For 14 point defects in crystals that contain silicon, the density of states near the Fermi level, distance to the site's neighbours and change in volume per atom were calculated with r2SCAN using GPAW 26.7.0, and the results are given below.

| crystal | crystal structure | defect | DOS within 0.4 eV of the Fermi level (states/eV per atom) | mean distance to neighbours (Å) | change in volume (%) |
|---|---|---|---|---|---|
| NbSiAs | P4/nmm | Ta-doped, cell of 24 atoms | 0.22 | 2.6949 | -0.054 |
| W2Si3Ge | Cm | 25% Ga | 0.19 | 2.6614 | 0.040 |
| Ti4AlSi3 | I4/mmm | 8.33% As | 0.58 | 2.7909 | 0.780 |
| NbSi2 | P6_422 | Hf-doped, cell of 27 atoms | 0.28 | 2.7453 | 1.056 |
| TaWSi4 | C2/m | 25% Nb | 0.23 | 2.6666 | 1.057 |
| Si2GeC | Cm | 16.7% Ga | 0.12 | 2.0439 | 1.155 |
| NiSi | P2_13 | 25% Ga | 0.29 | 2.4385 | 1.787 |
| Ti2Si3Ge | C222 | 16.7% Ga | 0.42 | 2.7146 | 2.001 |
| Si5Ge2C3 | Cm | Bi-doped, cell of 30 atoms | 0.13 | 2.3772 | 2.345 |
| Si5Sn3 | P3m1 | 20% Al | 0.21 | 2.5351 | 2.691 |
| CaSi2 | R-3m | In-doped, cell of 24 atoms | 0.13 | 2.5418 | 3.027 |
| CoNiSi4 | R-3m | 25% Ge | 0.20 | 2.3621 | 3.874 |
| SiGeSn2 | R3m | 25% Sb | 0.21 | 2.7724 | 3.912 |
| TiTaSi2Ge2 | C2 | 25% In | 0.28 | 2.8504 | 5.417 |

The density of states near the Fermi level ranges from 0.12 states/eV per atom for Si2GeC with 16.7% Ga to 0.58 states/eV per atom for Ti4AlSi3 with 8.33% As. Where the density of states near the Fermi level is higher, the distance to the site's neighbours is usually larger too. The tendency does not hold for NiSi with 25% Ga and SiGeSn2 with 25% Sb. With 0.29 states/eV per atom against 0.21 states/eV per atom, NiSi with 25% Ga leads in density of states near the Fermi level, while its distance to the site's neighbours of 2.4385 Å is smaller than the 2.7724 Å of SiGeSn2 with 25% Sb. The mean density of states near the Fermi level is 0.43 states/eV per atom among the 3 crystals that contain titanium and 0.20 states/eV per atom among the others.